## Crystals of two elements: maximum atomic spin moment and density of states near the Fermi level

Listed here are 14 crystals of two elements with their maximum atomic spin moment and density of states near the Fermi level. The values come from calculations with PBEsol, run in VASP 6.6.1.

<table>
<tr><th>crystal</th><th>structure</th><th>max. spin moment of an atom (μB)</th><th>DOS within 0.2 eV of the Fermi level (states/eV per atom)</th></tr>
<tr><td>Fe2Pd</td><td>CdI2 type</td><td>2.72</td><td>1.085</td></tr>
<tr><td>FeNi</td><td>Pmm2</td><td>2.60</td><td>0.875</td></tr>
<tr><td>FeAg</td><td>Cmmm</td><td>2.76</td><td>0.845</td></tr>
<tr><td>Co4Pt5</td><td>I4/mmm</td><td>1.84</td><td>0.993</td></tr>
<tr><td>Co7Cu3</td><td>Amm2</td><td>1.59</td><td>0.811</td></tr>
<tr><td>CoNi</td><td>P2/m</td><td>1.64</td><td>1.133</td></tr>
<tr><td>VO2</td><td>rutile</td><td>1.01</td><td>0.504</td></tr>
<tr><td>CoCu4</td><td>C2/m</td><td>1.38</td><td>0.736</td></tr>
<tr><td>Fe3Sn</td><td>Fm-3m</td><td>2.56</td><td>0.856</td></tr>
<tr><td>Ni3Pt2</td><td>C2/m</td><td>0.67</td><td>1.467</td></tr>
<tr><td>Ni2Au</td><td>Immm</td><td>0.47</td><td>1.626</td></tr>
<tr><td>Fe4P</td><td>Pm-3m</td><td>3.23</td><td>1.136</td></tr>
<tr><td>MnSn</td><td>P2_13</td><td>2.38</td><td>0.561</td></tr>
<tr><td>ThNi5</td><td>P6/mmm</td><td>0.24</td><td>1.082</td></tr>
</table>

Between VO2, at 0.504 states/eV per atom, and Ni2Au, at 1.626 states/eV per atom, lie all other densities of states near the Fermi level of the table. In this set, the density of states near the Fermi level does not follow the maximum atomic spin moment in any recognizable way. The 5 crystals that contain nickel have a mean density of states near the Fermi level of 1.237 states/eV per atom. The others average 0.836 states/eV per atom.